## Table: elastic constant C44 and density of crystals of space group I422

The table lists the elastic constant C44 and density of 6 crystals of space group I422, calculated with PET-MAD-S 1.6 in UPET.

```
crystal  C44 (GPa)  density (g/cm³)
ZnAl4Cu      32.75             4.38
V2Se8I        2.36             4.82
Al4CuRh      20.72             5.04
Nb2Se8I       3.70             5.10
Al4CuIr      21.63             6.65
In4CuAg       7.95             8.32
```

Sorting by density does not produce any recognizable order in the elastic constant C44. Across the table, ZnAl4Cu is at the top end of the elastic constant C44 range with 32.75 GPa, and V2Se8I is at the bottom end with 2.36 GPa.